Screening of crystals that contain phosphorus by density and volume per atom

This table brings together the density and volume per atom of 17 crystals that contain phosphorus. The numbers come from calculations with PBE in VASP. The column with the mean atomic mass needs no calculation, since it follows from the chemical formula.

```
crystal               density (g/cm³)  volume per atom (Å³)  mean atomic mass (u)
GaInSbP (Pm)                     4.97                28.155                 84.32
Ti4Ni3P8 (P-4m2)                 5.00                13.627                 41.02
Al4AsP2N (R3m)                   2.86                18.755                 32.35
AlPO4 (P3_121)                   2.45                13.760                 20.33
GaIn2B3P3N3 (P31m)               4.82                13.387                 38.89
In2PN (R3m)                      5.43                21.004                 68.66
Ga6SbAs4P (R3)                   4.99                24.144                 72.56
GaIn3AsP3 (Pm)                   4.69                25.753                 72.75
NbMnP2 (P-3m1)                   6.04                14.431                 52.45
MgCuPBr (Pmm2)                   3.40                24.257                 49.68
Al2SbP (Pm)                      3.42                25.089                 51.67
Sn2AsP (P4/mmm)                  6.13                23.234                 85.83
Ga5Sb4P (Imm2)                   5.14                27.978                 86.66
CdSnSbP (R3m)                    5.13                31.033                 95.96
Al3Ga3Sb3AsP2 (P31m)             4.28                25.590                 66.02
Ga3In2P5 (R3m)                   4.27                23.068                 59.37
WP2 (Pa-3)                       7.82                17.400                 81.93
```

There is a general tendency for a higher mean atomic mass to come with a higher density, with some exceptions. Compare NbMnP2 with GaInSbP: the density is higher for NbMnP2 (6.04 g/cm³ against 4.97 g/cm³), while the mean atomic mass is lower (52.45 u against 84.32 u). Why is GaInSbP less dense than NbMnP2 when its atoms are heavier? Each atom takes up more room (28.155 Å³ against 14.431 Å³), and that outweighs the extra mass. Averaged over the 4 crystals that contain aluminium, the density is 3.25 g/cm³. For the others it is 5.22 g/cm³.